# Calculated lattice parameter c, band gap and mean nearest-neighbour distance of crystals of space group C222

The table lists the lattice parameter c, band gap and mean nearest-neighbour distance of 10 crystals of space group C222. All values were calculated with rSCAN in VASP 6.6.1.

```
crystal   c (Å)  band gap (eV)  mean nearest-neighbour distance (Å)
Si2CO6     5.24          6.661                                 1.47
HfSi2O6    5.96          5.512                                 1.65
Si2GeO6    5.66          5.275                                 1.62
TiSi2O6    5.80          4.608                                 1.63
Si2SnO6    5.85          4.017                                 1.64
AuPdSn8    6.54          0.000                                 2.81
Ta2NbAl6   6.93          0.000                                 2.71
Ta2NbGe6   6.76          0.000                                 2.66
HfTiV2O8   5.36          0.000                                 1.92
Ta2NbSi6   6.56          0.000                                 2.57
```

The mean nearest-neighbour distance and the lattice parameter c tend to rise together. There may be exceptions. The tendency does not hold for AuPdSn8 and Ta2NbGe6. The mean nearest-neighbour distance of AuPdSn8 is 2.81 Å, that of Ta2NbGe6 is 2.66 Å. The lattice parameter c of AuPdSn8 is 6.54 Å, that of Ta2NbGe6 is 6.76 Å, so it is smaller for AuPdSn8.

The lattice parameter c ranges from 5.24 Å for Si2CO6 to 6.93 Å for Ta2NbAl6. 6 crystals in the table contain oxygen. Their mean lattice parameter c is 5.64 Å. The mean for the others is 6.70 Å.